### Minimum direct gap and electron affinity of films with (0001) faces that contain oxygen

This table holds minimum direct gap and electron affinity for 6 films with (0001) faces that contain oxygen, each obtained from LDA calculations run in Quantum ESPRESSO. Structures were relaxed beforehand with PBEsol.

```
crystal,crystal structure,film,minimum direct gap (eV),electron affinity (eV)
Al2O3(0001),R-3c,8.7 Å,4.85,2.2
YOF(0001),R-3m,12.5 Å,4.66,2.1
MgTiO3(0001),–,"9 Å, Mg at the surface",3.65,2.7
SiO2(0001),P3_221,5.4 Å,3.56,5.1
MgTi2SnO6(0001),–,"9 Å, Sn at the surface",3.04,3.2
Ga2O3(0001),R-3c,11.2 Å,2.84,4.4
```

- The electron affinity ranges from 2.1 eV for YOF(0001) to 5.1 eV for SiO2(0001).
- The electron affinity and the minimum direct gap tend to move in opposite directions across the table.
- Counterexample: Al2O3(0001), electron affinity 2.2 eV, minimum direct gap 4.85 eV, against YOF(0001), electron affinity 2.1 eV, minimum direct gap 4.66 eV. The electron affinity is larger for Al2O3(0001), the minimum direct gap larger.